### Table of lattice parameter b, shear modulus, bulk modulus and Poisson's ratio for crystals of space group P1 that contain sulfur

The lattice parameter b, shear modulus, bulk modulus and Poisson's ratio shown here for 6 crystals of space group P1 that contain sulfur come from rVV10 calculations run in the unnamed code.

```
crystal,b (Å),shear modulus (GPa),bulk modulus (GPa),Poisson's ratio
W3Te4S2,5.99,24.21,42.1,0.26
Ge2SeS,7.68,16.31,29.1,0.26
W3Te2S4,5.75,25.89,49.2,0.28
ZnHg2S3,6.97,15.44,31.6,0.29
Zn5HgS6,6.67,30.61,64.7,0.30
Zn2HgS3,6.99,22.53,48.9,0.30
```

With 7.68 Å, Ge2SeS has the largest lattice parameter b listed, while W3Te2S4 has the smallest at 5.75 Å. Shear modulus and lattice parameter b tend to move in opposite directions here: a larger lattice parameter b mostly comes with a lower shear modulus. Not every pair follows this. For Ge2SeS, the lattice parameter b is larger than for ZnHg2S3 (7.68 Å against 6.97 Å), but the shear modulus is higher (16.31 GPa against 15.44 GPa). With almost equal lattice parameter b (6.97 Å for ZnHg2S3, 6.99 Å for Zn2HgS3), the two still differ clearly in shear modulus: 15.44 GPa and 22.53 GPa.